Using VASP with PBEsol, density and mean nearest-neighbour distance were computed for 11 crystals of space group I-4 that contain arsenic, and these values make up the table below. Unlike the other columns, the mean atomic mass comes from the chemical formula, not from the calculations.

```
crystal     mean atomic mass (u)  density (g/cm³)  mean nearest-neighbour distance (Å)
GaIn2AsN4                     54              6.2                                 2.04
AlAsS4                        38              2.7                                 2.20
VZn2BAs4                      62              5.3                                 2.21
GaAsS4                        45              3.3                                 2.21
InAsS4                        53              3.5                                 2.24
ZnBePb2As4                    99              6.6                                 2.40
Cd2SiSnAs4                    84              5.4                                 2.47
MgCdGe2As4                    73              4.9                                 2.49
MgZnSn2As4                    78              4.9                                 2.52
Al5Sb4As                      70              4.1                                 2.57
MgIn2SnAs4                    84              5.0                                 2.61
```

Reading down the column, MgIn2SnAs4 has the largest mean nearest-neighbour distance, 2.61 Å, and GaIn2AsN4 the smallest, 2.04 Å. As a rule, though not without exceptions, a larger mean nearest-neighbour distance goes together with a higher mean atomic mass in this table. Al5Sb4As runs against this trend. Its mean nearest-neighbour distance is larger than that of ZnBePb2As4 (2.57 Å against 2.40 Å), yet its mean atomic mass is lower (70 u against 99 u).